The following table gives the band gap, density of states near the Fermi level and volume per atom of 12 crystals that contain oxygen. The values are results of PBEsol calculations carried out in VASP. Mean atomic masses were obtained from the formulae rather than computed.

\begin{tabular}{lrrrr}
\hline
crystal & band gap (eV) & DOS within 0.2 eV of the Fermi level (states/eV per atom) & volume per atom (Å³) & mean atomic mass (u) \\
\hline
GaTlSeO (Pmm2) & 0.00 & 0.2 & 22.19 & 92.3 \\
Pr2TeO2 (P-3m1) & 0.00 & 2.6 & 20.02 & 88.3 \\
SrIr2PbO6 (P-6m2) & 0.00 & 0.5 & 13.44 & 77.5 \\
LaO (rock salt) & 0.00 & 0.5 & 16.50 & 77.5 \\
Li2V2Te3O3 (R3) & 0.00 & 0.3 & 17.56 & 54.7 \\
KNb2BiO6 (Amm2) & 0.00 & 0.4 & 13.15 & 53.0 \\
BaHfFe2O6 (R32) & 0.00 & 0.4 & 11.12 & 52.4 \\
KLaHfFeO6 (F-43m) & 0.00 & 0.3 & 11.82 & 50.8 \\
K2WSnO6 (P4/mmm) & 0.00 & 0.1 & 12.85 & 47.7 \\
YMg2PO2 (I4/mmm) & 0.00 & 0.0 & 14.69 & 33.4 \\
CaZrTi2O6 (Fm-3m) & 0.00 & 0.5 & 11.17 & 32.3 \\
Ca2CoO3 (Immm) & 0.00 & 0.5 & 11.88 & 31.2 \\
\hline
\end{tabular}

No crystal in the table exceeds GaTlSeO in volume per atom (22.19 Å³), and none falls below BaHfFe2O6 (11.12 Å³). On the whole, the volume per atom is larger where the mean atomic mass is higher. An exception is BaHfFe2O6: its mean atomic mass is higher than that of YMg2PO2 (52.4 u against 33.4 u), yet its volume per atom is smaller (11.12 Å³ against 14.69 Å³).